The transverse speed of sound and Young's modulus given here for 12 crystals of space group Fmm2 are computed values. They come from MACE-MPA-0 calculations carried out with MACE 0.3.16.

```
crystal       transverse speed of sound (km/s)  Young's modulus (GPa)
TaNb7N8                                    4.4                    462
Hf3Nb5N8                                   4.0                    430
W5Si7Ge3                                   4.0                    424
Ta10Si3Ge3                                 3.1                    328
CoNi3B2                                    3.6                    274
Fe3Ni4Ir2                                  2.8                    246
CoNi2PtB2                                  2.4                    176
Al2B2SbP3                                  3.2                     95
Al2B2Sb3P                                  2.4                     71
SrCuGe3                                    1.7                     48
Mg2ZnHgTe2S2                               1.9                     42
SiSnS4                                     1.9                     24
```

The Young's modulus of TaNb7N8 is the highest in this set, at 462 GPa. At the other end, SiSnS4 has a Young's modulus of 24 GPa. There is a tendency for Young's modulus and transverse speed of sound to move in the same direction. Crystals with a higher Young's modulus mostly show a higher transverse speed of sound. The trend does not hold for Fe3Ni4Ir2 and Al2B2SbP3. Fe3Ni4Ir2 has a higher Young's modulus than Al2B2SbP3 (246 GPa and 95 GPa). Its transverse speed of sound of 2.8 km/s is still lower than the 3.2 km/s of Al2B2SbP3.